**Films that contain gallium compared by electron affinity and ionisation energy**

Here we collect calculated values of the electron affinity and ionisation energy for 12 films that contain gallium. Every value comes from LAK calculations run in VASP. The geometries used here come from an earlier relaxation with PBEsol.

| crystal | crystal structure | film | electron affinity (eV) | ionisation energy (eV) |
|---|---|---|---|---|
| SrLaGaO4(100) | I4mm | 7.7 Å | 1.470 | 4.83 |
| Ba3GaN3(0001) | P6_3/m | 5.7 Å | 1.894 | 2.79 |
| KGaF4(100) | I-4m2 | 11.2 Å | 3.393 | 9.09 |
| LiGaO2(100) | Pna2_1 | 13.5 Å | 3.441 | 6.01 |
| Ga5As4P(11-20) | R3m | 4.0 Å | 3.551 | 5.50 |
| Ga2Se3(010) | Cc | 17.5 Å | 3.818 | 5.66 |
| AlGa2Sb2As(010) | Imm2 | 8.5 Å | 3.856 | 4.84 |
| Ga3In2As3P2(010) | Imm2 | 8.1 Å | 3.930 | 5.19 |
| GaIn4SbAs4(11-20) | R3m | 6.5 Å | 4.410 | 5.04 |
| GaInAs2(100) | Pmn2_1 | 6.2 Å | 4.470 | 5.22 |
| GaIn4As2P3(11-20) | R3m | 6.2 Å | 4.513 | 5.40 |
| GaSb(110) | zinc blende | 6.5 Å | 4.534 | 4.63 |

- Sorting the crystals by electron affinity does not bring any clear order to the ionisation energy.
- With electron affinities of 3.393 eV and 3.441 eV, KGaF4(100) and LiGaO2(100) are close in this respect, yet the ionisation energy is 9.09 eV for the one and 6.01 eV for the other.
- Of the crystals listed, KGaF4(100) has the highest ionisation energy (9.09 eV) and Ba3GaN3(0001) the lowest (2.79 eV).